**Crystals that contain phosphorus: Young's modulus and elastic constant C11**

The table lists Young's modulus and elastic constant C11 for 17 crystals that contain phosphorus, calculated with PET-OMAD-S in UPET.

| crystal | Young's modulus (GPa) | C11 (GPa) |
|---|---|---|
| KSn2PCl6 (P4/mmm) | 19.39 | 62.3 |
| YPO4 (I4_1/amd) | 170.06 | 262.3 |
| Ba2PCl (R-3m) | 40.08 | 55.7 |
| ZnInPS (R3m) | 78.79 | 113.1 |
| YPbPS (P4/mmm) | 93.92 | 126.8 |
| In5As2P2N (R3m) | 72.69 | 104.9 |
| P2Se (I4_1/amd) | 147.37 | 142.5 |
| Al4GaAs2P3 (R3m) | 102.30 | 138.4 |
| Co2PF (R-3m) | 100.81 | 257.9 |
| LiHgP (half-Heusler) | 79.49 | 92.6 |
| CuSiP2 (I-42d) | 47.12 | 112.9 |
| TaNb2P3 (P-3m1) | 138.31 | 240.7 |
| Mg4PBr5 (P-62m) | 26.75 | 38.4 |
| GaIn5P6 (P31m) | 81.58 | 109.7 |
| AlGa3P4 (P3m1) | 109.96 | 141.2 |
| K3P (P6_3/mmc) | 16.94 | 24.0 |
| Ag3Pb3AsP2 (P-6) | 54.98 | 91.6 |

No crystal here exceeds the Young's modulus of YPO4, which is 170.06 GPa, and none falls below that of K3P, which is 16.94 GPa. In most pairs, the crystal with the higher elastic constant C11 also has the higher Young's modulus. Compare CuSiP2 with LiHgP. With 112.9 GPa, CuSiP2 has a higher elastic constant C11 than LiHgP (92.6 GPa), and still its Young's modulus of 47.12 GPa is lower than that of LiHgP, which is 79.49 GPa. YPO4 and Co2PF have nearly the same elastic constant C11 (262.3 GPa and 257.9 GPa) but clearly different Young's moduli: 170.06 GPa and 100.81 GPa.